This table holds calculated band gaps for 11 crystals that contain oxygen. The calculations used RPBE as implemented in GPAW. The crystal structures were relaxed beforehand with r2SCAN. The mean atomic mass requires no calculation beyond the formula.

```
crystal      structure  mean atomic mass (u)  band gap (eV)
SiGeO4          C222_1                  27.5          4.660
ZrO2          P4_2/nmc                  41.1          3.909
AlGaO3              Cm                  28.9          3.393
Ba4Nb2O9         P-3m1                  58.6          3.111
SnSiO4            P2_1                  35.1          3.075
SiGeSnO6            Cc                  35.0          2.920
Nb2Pb4O9         P-3m1                  77.2          2.402
HfGe3O8           Cmmm                  43.7          2.046
Zr3TiSe2O6          Pm                  48.0          1.082
MgCd2TeO6        Fm-3m                  47.3          0.175
Hf2TiSnC2O2         Pm                  72.4          0.000
```

Where the band gap is larger, the mean atomic mass is usually lower. One case against the trend: for Ba4Nb2O9 the band gap is 3.111 eV and the mean atomic mass is 58.6 u, for HfGe3O8 the band gap is 2.046 eV and the mean atomic mass is 43.7 u. The larger band gap here comes with the higher mean atomic mass. The 3 crystals that contain silicon have a mean band gap of 3.552 eV, the others one of 2.015 eV. Similar band gap, different mean atomic mass: Ba4Nb2O9 with 3.111 eV and 58.6 u, SnSiO4 with 3.075 eV and 35.1 u.